Point defects in crystals that contain aluminium: density of states near the Fermi level and change in volume per atom

The density of states near the Fermi level and change in volume per atom given here for 13 point defects in crystals that contain aluminium came from r2SCAN calculations run in VASP.

| crystal | crystal structure | defect | DOS within 0.4 eV of the Fermi level (states/eV per atom) | change in volume (%) |
|---|---|---|---|---|
| AlRu | CsCl type | Mn-doped, cell of 32 atoms | 0.72 | -0.07 |
| AlInCu | Ima2 | 12.5% Zn | 0.34 | -0.12 |
| AlGa2Sb2P | P3m1 | As-doped, cell of 24 atoms | 0.04 | -2.10 |
| Mo2AlN | P6_3/mmc | 12.5% P | 0.65 | 2.59 |
| TaAl3 | Cmmm | Nb-doped, cell of 36 atoms | 0.45 | 0.05 |
| ThAl2 | cubic Laves | Ge-doped, cell of 24 atoms | 0.72 | -0.28 |
| Al5Co2 | P6_3/mmc | Hg-doped, cell of 28 atoms | 0.33 | 2.58 |
| TiNbAl6 | P4/mmm | Sn-doped, cell of 32 atoms | 0.28 | 1.49 |
| LaAl3Ag | I4mm | Sn-doped, cell of 45 atoms | 0.27 | 0.77 |
| Sc3Al | P6_3/mmc | 8.33% Y | 1.22 | 2.15 |
| TiAl2 | I4_1/amd | Hg-doped, cell of 24 atoms | 0.43 | 1.40 |
| NbAl3 | I4/mmm | Hg-doped, cell of 36 atoms | 0.21 | 1.06 |
| AlIr | CsCl type | 6.25% Pb | 0.49 | 2.90 |

In this set, the density of states near the Fermi level did not follow the change in volume per atom in any clear way. Sc3Al with 8.33% Y came out with the highest density of states near the Fermi level (1.22 states/eV per atom), while As-doped AlGa2Sb2P had the lowest (0.04 states/eV per atom).